Calculations with PBE in Quantum ESPRESSO 7.5 provide the band gaps of the 15 crystals of space group R32 shown in the table below. The crystal structures had been relaxed beforehand with PBEsol. The mean atomic mass given in the table is not a result of the calculations but follows directly from the formula.

| crystal | band gap (eV) | mean atomic mass (u) |
|---|---|---|
| KLiNb2Se6 | 0.00 | 70.57 |
| YAlS3 | 1.75 | 42.41 |
| ZrGa2PbO6 | 1.89 | 53.39 |
| Y2ZrPbO6 | 1.99 | 57.22 |
| AlInO3 | 2.57 | 37.96 |
| KLiTa2O6 | 2.64 | 50.39 |
| BaZrGa2O6 | 2.70 | 46.40 |
| LaAl2BiO6 | 2.79 | 49.78 |
| MgTiO3 | 2.86 | 24.03 |
| ScInO3 | 2.96 | 41.55 |
| MgGeO3 | 3.06 | 28.99 |
| LaScAl2O6 | 3.80 | 33.38 |
| CaHfAl2O6 | 3.96 | 36.85 |
| AlGaO3 | 4.12 | 28.94 |
| LaLuAl2O6 | 4.99 | 46.38 |

As a rule, though with some exceptions, the crystals with a higher mean atomic mass are those with a smaller band gap. One departure concerns LaLuAl2O6 and MgTiO3. With a mean atomic mass of 46.38 u, LaLuAl2O6 exceeds MgTiO3 (24.03 u), while its band gap, at 4.99 eV, is larger than that of MgTiO3, at 2.86 eV. Of the crystals listed, LaLuAl2O6 has the largest band gap, at 4.99 eV, and KLiNb2Se6 the smallest band gap, at 0.00 eV. Separating out the 3 crystals that contain lanthanum gives a mean band gap of 3.86 eV for this group and 2.54 eV for the others. A similar mean atomic mass does not guarantee a similar band gap: BaZrGa2O6 and LaLuAl2O6, at 46.40 u and 46.38 u, have a band gap of 2.70 eV and 4.99 eV respectively.